Maximum atomic spin moment and formation energy for crystals of space group Cmmm

The maximum atomic spin moment and formation energy of 16 crystals of space group Cmmm were calculated with PBE+U in VASP 6.6.1 and are listed below. Mean atomic mass: taken from the formula, not from the calculations.

| crystal | max. spin moment of an atom (μB) | mean atomic mass (u) | formation energy (eV/atom) |
|---|---|---|---|
| Ca2Ni2CuO5 | 1.75 | 34.1 | −1.85 |
| Ba2Mn2CuO5 | 4.22 | 52.8 | −2.12 |
| NaCrCu4F12 | 2.94 | 31.0 | −2.20 |
| Sr2Y2Ni4O11 | 1.37 | 40.2 | −2.21 |
| Mn2ZnCu3F12 | 4.68 | 33.0 | −2.32 |
| Na2YV5O15 | 0.00 | 27.4 | −2.43 |
| Sr2Y2Fe4O11 | 4.25 | 39.6 | −2.58 |
| NaFe5F12 | 4.14 | 29.5 | −2.64 |
| Rb4ZnCo3F12 | 2.79 | 40.6 | −2.66 |
| LiFe5F12 | 4.15 | 28.6 | −2.67 |
| KFe2F7 | 4.41 | 28.4 | −2.73 |
| Ca4FeWO8 | 3.74 | 37.7 | −2.75 |
| K4Zn3CoF12 | 2.80 | 32.0 | −2.79 |
| CsMn2F7 | 3.84 | 37.6 | −2.83 |
| Rb4MgNi3F12 | 1.85 | 38.5 | −2.86 |
| K4Mn3CdF12 | 4.67 | 33.1 | −2.95 |

Mn2ZnCu3F12 has the largest maximum atomic spin moment in the table, 4.68 μB, and Na2YV5O15 the smallest, 0.00 μB. Sorting by maximum atomic spin moment gives no clear order in the formation energy. The 3 crystals that contain nickel have a mean maximum atomic spin moment of 1.66 μB, the others one of 3.59 μB.

It remains open from these calculations whether all of these crystals can be made. Some of them are known only on paper.